We calculate the bulk modulus and maximum zone-centre phonon frequency without LO shift of 12 crystals of space group R-3m. We use rev-vdW-DF2 and run the calculations in CP2K. The table below shows the results.

```json
[
  {"crystal": "ScGaN2", "bulk modulus (GPa)": 204.3, "max. phonon at Γ, no LO shift (cm⁻¹)": 626.1},
  {"crystal": "YAlN2", "bulk modulus (GPa)": 185.9, "max. phonon at Γ, no LO shift (cm⁻¹)": 620.6},
  {"crystal": "ScInN2", "bulk modulus (GPa)": 184.9, "max. phonon at Γ, no LO shift (cm⁻¹)": 575.0},
  {"crystal": "Ti2Si", "bulk modulus (GPa)": 103.2, "max. phonon at Γ, no LO shift (cm⁻¹)": 406.7},
  {"crystal": "Zr2Si", "bulk modulus (GPa)": 99.2, "max. phonon at Γ, no LO shift (cm⁻¹)": 373.2},
  {"crystal": "Sc2Te2Se", "bulk modulus (GPa)": 32.1, "max. phonon at Γ, no LO shift (cm⁻¹)": 255.9},
  {"crystal": "Bi2TeS2", "bulk modulus (GPa)": 38.4, "max. phonon at Γ, no LO shift (cm⁻¹)": 232.1},
  {"crystal": "CaHfAs2", "bulk modulus (GPa)": 74.9, "max. phonon at Γ, no LO shift (cm⁻¹)": 220.2},
  {"crystal": "Hf3TiTe8", "bulk modulus (GPa)": 29.0, "max. phonon at Γ, no LO shift (cm⁻¹)": 210.4},
  {"crystal": "Ga2Te2Se", "bulk modulus (GPa)": 40.7, "max. phonon at Γ, no LO shift (cm⁻¹)": 194.2},
  {"crystal": "Ge2SeS", "bulk modulus (GPa)": 59.9, "max. phonon at Γ, no LO shift (cm⁻¹)": 190.7},
  {"crystal": "CsSr4", "bulk modulus (GPa)": 8.6, "max. phonon at Γ, no LO shift (cm⁻¹)": 91.7}
]
```

Crystals with a higher bulk modulus mostly have a higher maximum zone-centre phonon frequency without LO shift as well. Sc2Te2Se has a bulk modulus of 32.1 GPa and a maximum zone-centre phonon frequency without LO shift of 255.9 cm⁻¹. Ge2SeS has a higher bulk modulus, 59.9 GPa. Its maximum zone-centre phonon frequency without LO shift, 190.7 cm⁻¹, is nonetheless lower. This pair goes against the trend.

The bulk modulus ranges from 8.6 GPa for CsSr4 to 204.3 GPa for ScGaN2. The 3 crystals that contain nitrogen have a mean bulk modulus of 191.7 GPa. The others have a mean of 54.0 GPa.